Crystals that contain aluminium: minimum direct gap and lattice thermal conductivity at 300 K

The table lists minimum direct gap and lattice thermal conductivity at 300 K for 6 crystals that contain aluminium, calculated with PBEsol in VASP. These results say nothing about whether each crystal can be made, and some of them exist only as calculated structures.

```
crystal	minimum direct gap (eV)	lattice thermal conductivity at 300 K (W/(m K))
AlGaInAs3 (Imm2)	0.5	17.2
Ga3AlN4 (I-42m)	2.3	112.3
AlInBP3 (Cm)	0.6	27.7
LiAlC2O6 (R-3)	5.3	9.6
AlIn3N4 (R-3m)	0.9	6.0
Al3GaAsP3 (Pmm2)	1.4	37.0
```

The minimum direct gap is largest for LiAlC2O6, at 5.3 eV, and smallest for AlGaInAs3, at 0.5 eV. The minimum direct gap varies without clear regard to the lattice thermal conductivity at 300 K.